The following values of Fermi velocity and elastic constant C44 were obtained from LDA calculations in SIESTA 5.4.2 for 10 crystals that contain lead.

| crystal | structure | mean Fermi velocity (×10⁵ m/s) | C44 (GPa) |
|---|---|---|---|
| SiPbBiSb | R3m | 9.8 | 6 |
| Na2InPb | F-43m | 6.8 | 9 |
| PtPb2 | fluorite | 8.9 | 10 |
| LiPb | CsCl type | 14.6 | 18 |
| GeSnPb2 | P-4m2 | 6.8 | 22 |
| PtPb2 | P-3m1 | 9.9 | 25 |
| NaLi2Pb | Heusler | 6.7 | 29 |
| Li2CdPb | Heusler | 11.0 | 43 |
| Li2MgPb | Heusler | 8.8 | 46 |
| Li2CuPb | F-43m | 10.5 | 55 |

Within this table, the Fermi velocity and the elastic constant C44 appear to be unrelated.